## Sheets that contain tin: minimum direct gap and mean nearest-neighbour distance

Below are the minimum direct gap and mean nearest-neighbour distance of 8 sheets that contain tin. They come from optB88-vdW calculations in SIESTA 5.4.2.

```
crystal	form	minimum direct gap (eV)	mean nearest-neighbour distance (Å)
SnSe2	single layer	1.055	2.7771
Pt2SnS6	2 layers	1.450	2.4535
ZrSnN2Cl2	2 layers	1.350	2.3496
SnSeS	single layer	1.276	2.6867
SnO	3 layers	2.158	2.1915
HfSn2Se6	single layer	0.483	2.7382
SnS2	single layer	1.635	2.6342
SnO2	single layer	2.862	2.1420
```

- SnO2 has the largest minimum direct gap, 2.862 eV. HfSn2Se6 has the smallest minimum direct gap, 0.483 eV.
- A trend links the two properties. When the minimum direct gap is larger, the mean nearest-neighbour distance is usually smaller.
- Compare SnS2 with ZrSnN2Cl2. The minimum direct gap of SnS2 is larger, at 1.635 eV against 1.350 eV. But its mean nearest-neighbour distance is larger, at 2.6342 Å against 2.3496 Å.